Crystals that contain phosphorus: minimum direct gaps

Calculated with PBE in GPAW, the minimum direct gaps of 16 crystals that contain phosphorus are set out below. Each structure had first been relaxed with PBEsol. Unlike the other values, the mean atomic mass is fixed by the formula and was not calculated.

| crystal | mean atomic mass (u) | minimum direct gap (eV) |
|---|---|---|
| AlIn2Sb2P (I-4m2) | 89 | 0.3 |
| Hg2P3Cl (C2/c) | 88 | 1.7 |
| In5As2P3 (Imm2) | 82 | 0.2 |
| Zn2PI (P3m1) | 72 | 0.8 |
| Ga2In2AsP3 (Pm) | 67 | 0.3 |
| BaNaP (P-62m) | 64 | 0.8 |
| AlGa5As4P2 (R3) | 61 | 0.9 |
| Ga2InP3 (Imm2) | 58 | 1.3 |
| AlInP2 (P3m1) | 51 | 1.6 |
| AlInP2 (Cm) | 51 | 1.7 |
| Ga3InB2P6 (P-4m2) | 44 | 0.4 |
| Al2AsP (Cm) | 40 | 1.7 |
| Al2AsP (Cc) | 40 | 1.4 |
| KInP2O7 (C2) | 30 | 4.1 |
| ZnP2O6 (Cc) | 25 | 4.9 |
| BPO4 (P1) | 18 | 5.7 |

The largest minimum direct gap in the table belongs to BPO4, at 5.7 eV, and the smallest to In5As2P3, at 0.2 eV. The mean atomic masses and minimum direct gaps broadly run in opposite directions: crystals with a higher mean atomic mass mostly show a smaller minimum direct gap.

Hg2P3Cl is an exception: its mean atomic mass is higher than that of Ga3InB2P6 (88 u against 44 u), yet its minimum direct gap is larger (1.7 eV against 0.4 eV). The mean minimum direct gap is 4.9 eV for the 3 crystals that contain oxygen and 1.0 eV for the remainder.